Calculated band gaps for crystals of space group P31m

For 7 crystals of space group P31m, we calculated the band gaps with rSCAN, using VASP. The results are collected in the following table. The crystal structures had been relaxed with PBEsol before these calculations. Keep in mind that the mean atomic mass comes from the chemical formula, not from the calculations.

| crystal | mean atomic mass (u) | band gap (eV) |
|---|---|---|
| Mg3ZnCd2Se3S3 | 58.02 | 2.2 |
| Al2GaIn3N6 | 46.02 | 1.2 |
| AlGa2In3N6 | 49.58 | 1.0 |
| Al2GaIn9N12 | 55.21 | 0.6 |
| Sn3TeSe5 | 97.62 | 0.5 |
| Pt3TeSe5 | 123.08 | 0.0 |
| Pd3TeSe5 | 93.52 | 0.0 |

On the whole, a larger band gap tends to come with a lower mean atomic mass. Mg3ZnCd2Se3S3 and AlGa2In3N6 go against this tendency. With a band gap of 2.2 eV, Mg3ZnCd2Se3S3 is above AlGa2In3N6 (1.0 eV), while the mean atomic mass of Mg3ZnCd2Se3S3, 58.02 u, is higher than that of AlGa2In3N6, 49.58 u. Splitting the table helps here: the 3 crystals that contain tellurium have an average band gap of 0.2 eV, the other crystals one of 1.2 eV.